Computed maximum gap near the Fermi level and maximum atomic spin moment of point defects in crystals that contain lithium

Calculations with HSE06, run in the unnamed plane-wave code, gave the maximum gap near the Fermi level and maximum atomic spin moment of 11 point defects in crystals that contain lithium, which are listed in the table. All structures used here had first been relaxed with r2SCAN.

| crystal | crystal structure | defect | max. gap near the Fermi level (eV) | max. spin moment of an atom (μB) |
|---|---|---|---|---|
| Li2Se | antifluorite | As-doped, cell of 48 atoms | 2.98 | 0.327 |
| KLi4NbO5 | P-1 | Li-on-Nb antisite, cell of 44 atoms | 2.65 | 0.760 |
| Li2TiF6 | P4_2/mnm | Bi-doped, cell of 36 atoms | 2.37 | 0.150 |
| Li3N | P6/mmm | C-doped, cell of 32 atoms | 0.74 | 0.462 |
| Li2O | antifluorite | 6.25% Cd | 3.61 | 0.106 |
| LiGe2N3 | Cmc2_1 | Ge vacancy, cell of 35 atoms | 1.88 | 1.178 |
| Na3LiAl4O8 | C2 | Na vacancy (site 2 of 2), cell of 31 atoms | 5.23 | 0.228 |
| LiAuF6 | R-3 | Ni-doped, cell of 32 atoms | 1.48 | 0.737 |
| LiNbO3 | R3c | Ni-doped, cell of 40 atoms | 3.92 | 1.688 |
| LiCr3O8 | Pnnm | O interstitial, cell of 49 atoms | 2.73 | 2.397 |
| LiLa2FeO6 | R-3 | O interstitial, cell of 41 atoms | 2.41 | 2.724 |

The largest maximum gap near the Fermi level in the table was found for the Na vacancy in Na3LiAl4O8 (5.23 eV), the smallest maximum gap near the Fermi level for C-doped Li3N (0.74 eV). The values did not reveal any clear link between the maximum atomic spin moment and the maximum gap near the Fermi level. Averaged over the 6 crystals that contain oxygen, the maximum gap near the Fermi level was 3.42 eV. For the other crystals, the mean was 1.89 eV.